**Table of change in volume per atom and substitution energy for indium-doped crystals**

The table lists change in volume per atom and substitution energy for 11 indium-doped crystals, all calculated with r2SCAN in the unnamed code.

| crystal | crystal structure | defect | change in volume (%) | substitution energy (eV) |
|---|---|---|---|---|
| Si2Ge3Sn5 | R3m | In-doped, cell of 30 atoms | -0.4 | 0.07 |
| Ir5Sn7 | I4mm | In-doped, cell of 36 atoms | 0.0 | 0.23 |
| Ti3AlC | Pm-3m | In-doped, cell of 35 atoms | 0.6 | 0.06 |
| CaSO4 | Cmcm | In-doped, cell of 48 atoms | 1.0 | 6.35 |
| ZnGa2SiAs4 | I-42m | In-doped, cell of 40 atoms | 1.2 | 0.30 |
| Al3Ru2 | I4/mmm | In-doped, cell of 45 atoms | 1.2 | 1.96 |
| TiAl5Ru6 | Cmmm | In-doped, cell of 36 atoms | 1.4 | 1.93 |
| CaZn2Sb2 | P-3m1 | In-doped, cell of 30 atoms | 1.9 | 0.76 |
| ZrSiO4 | I4_1/a | In-doped, cell of 60 atoms | 2.4 | 6.57 |
| MgWO4 | P2/c | In-doped, cell of 24 atoms | 2.9 | 4.13 |
| Mg5Zn2O7 | C2/m | In-doped, cell of 42 atoms | 3.2 | 2.69 |

On the whole, a larger change in volume per atom went with a higher substitution energy in this table. In-doped CaZn2Sb2 and In-doped CaSO4 did not fit the tendency. In-doped CaZn2Sb2 had the larger change in volume per atom, 1.9 % against 1.0 %, and still the lower substitution energy, 0.76 eV against 6.35 eV.